## Elastic constant C33, density, shear modulus and elastic constant C12 for a set of crystals of space group P-3m1 that contain tin

For 15 crystals of space group P-3m1 that contain tin, the elastic constant C33, density, shear modulus and elastic constant C12 were calculated with UPET at the PET-MAD-S 1.6 level and are given in the table.

```
crystal	C33 (GPa)	density (g/cm³)	shear modulus (GPa)	C12 (GPa)
AgAuPd6Sn4	182	11.27	23.31	107.9
Ba3TiSn2O9	306	6.82	107.30	88.7
Ba3HfSn2O9	289	7.55	103.94	86.8
CuAu2Sn3	148	10.48	23.36	73.1
CuAuSn2	155	9.98	27.75	71.6
ZnPtSn2	168	9.77	26.13	62.9
InAu3Sn4	51	9.97	11.33	56.0
AuSn2Bi	103	9.72	18.21	51.0
Si2Sn	131	3.90	36.17	41.1
ZnSn2Te3	71	6.52	15.65	38.0
SnP	51	4.87	17.37	36.7
GeSn	99	5.39	21.54	32.7
GeSn2S3	84	4.87	32.02	29.6
Ge2SnS3	85	4.64	34.17	27.1
Ge2SnTe2Se	70	6.14	28.81	21.4
```

With 11.27 g/cm³, AgAuPd6Sn4 has the highest density in the table, while Si2Sn has the lowest, 3.90 g/cm³. The elastic constant C12 and the density tend to increase together: crystals with a higher elastic constant C12 mostly have a higher density. This does not hold for Si2Sn and Ge2SnTe2Se: Si2Sn has the higher elastic constant C12 of the two, 41.1 GPa compared with 21.4 GPa, while its density of 3.90 g/cm³ is lower than the 6.14 g/cm³ of Ge2SnTe2Se. Ba3TiSn2O9 and InAu3Sn4 also deviate from the trend: Ba3TiSn2O9 has the higher elastic constant C12 (88.7 GPa against 56.0 GPa), but its density is lower (6.82 g/cm³ against 9.97 g/cm³). For the 5 crystals that contain gold, the mean density is 10.28 g/cm³. The rest have a mean of 6.05 g/cm³.